Listed below are 11 crystals of four elements together with their minimum direct gap and formation energy, as calculated with LDA using Quantum ESPRESSO 7.5. Unlike the other columns, the mean atomic mass is obtained from the formula rather than from the calculations.

```
crystal            mean atomic mass (u)  minimum direct gap (eV)  formation energy (eV/atom)
KNa2BN2 (I4/mmm)                     21                    2.495                      −0.693
ScAl2BN4 (P3m1)                      21                    1.979                      −1.414
Li2NbSbO6 (R-3)                      32                    3.406                      −2.421
Li2TaNbO6 (R-3)                      38                    3.039                      −2.963
K2WPbF12 (Cmmm)                      44                    2.383                      −2.712
Cu2HgSiS4 (I-42m)                    61                    0.519                      −0.521
ScVPb2O6 (Amm2)                      61                    2.097                      −2.489
TiSnPb2O6 (P4mm)                     68                    2.366                      −2.178
Zn6Te2SeS3 (P3m1)                    69                    0.289                      −0.615
Zn3BeHg3S7 (R3m)                     74                    0.237                      −0.586
HfSn2Pb3O9 (Cmmm)                    79                    2.638                      −2.066
```

In general, a higher formation energy goes with a smaller minimum direct gap, although the trend is not strict. The trend does not hold for KNa2BN2 and ScVPb2O6. Although the formation energy of KNa2BN2 is higher, at −0.693 eV/atom compared with −2.489 eV/atom, its minimum direct gap is larger: 2.495 eV against 2.097 eV. The highest formation energy in the table belongs to Cu2HgSiS4 (−0.521 eV/atom), the lowest to Li2TaNbO6 (−2.963 eV/atom).

Whether each of these crystals can actually be made is not established by such calculations. Some are known only on paper.